### Films with (11-20) faces: electron affinity, minimum direct gap and ionisation energy

Here are 15 films with (11-20) faces. The electron affinity, minimum direct gap and ionisation energy in each row come from HSE06@PBE calculations run in GPAW. Structure relaxation was done separately, with PBE.

| crystal | crystal structure | film | electron affinity (eV) | minimum direct gap (eV) | ionisation energy (eV) |
|---|---|---|---|---|---|
| SiGe5(11-20) | P3m1 | 6.1 Å, H-capped | 3.15 | 2.11 | 5.0 |
| MgBeO2(11-20) | P3m1 | 4.5 Å | 1.93 | 4.90 | 6.8 |
| YInN2(11-20) | R-3m | 6.9 Å | 3.43 | 1.11 | 4.5 |
| Mg2Cd2TeSe3(11-20) | P3m1 | 11.0 Å | 3.86 | 2.43 | 6.3 |
| Zn2CdSe3(11-20) | P3m1 | 8.3 Å | 3.92 | 2.46 | 6.4 |
| MgZnTe2(11-20) | P3m1 | 4.5 Å | 2.82 | 3.52 | 6.3 |
| ZnCdTe2(11-20) | P3m1 | 9.0 Å | 3.46 | 2.41 | 5.9 |
| AlH3(11-20) | R-3c | 4.5 Å | 2.96 | 4.19 | 7.1 |
| MgZnSeS(11-20) | P3m1 | 6.1 Å | 3.11 | 3.62 | 6.7 |
| MgCdSe2(11-20) | P3m1 | 6.5 Å | 3.59 | 2.98 | 6.6 |
| InAlN2(11-20) | R3m | 10.0 Å | 4.17 | 1.88 | 6.0 |
| BaCO3(11-20) | R3m | 8.1 Å | 1.00 | 5.55 | 6.4 |
| Cs3HBr2(11-20) | P-6m2 | 9.8 Å | 1.10 | 3.42 | 4.5 |
| ZnS(11-20) | P6_3mc | 9.6 Å | 3.37 | 3.59 | 7.0 |
| CsSbF6(11-20) | R-3 | 4.1 Å | 3.43 | 7.75 | 11.2 |

Crystals with a larger minimum direct gap mostly have a higher ionisation energy too. ZnS(11-20) and BaCO3(11-20) are one counterexample. The minimum direct gap of BaCO3(11-20) (5.55 eV) is larger than that of ZnS(11-20) (3.59 eV), but the ionisation energy of BaCO3(11-20) (6.4 eV) is lower than that of ZnS(11-20) (7.0 eV). The minimum direct gap ranges from 1.11 eV for YInN2(11-20) up to 7.75 eV for CsSbF6(11-20).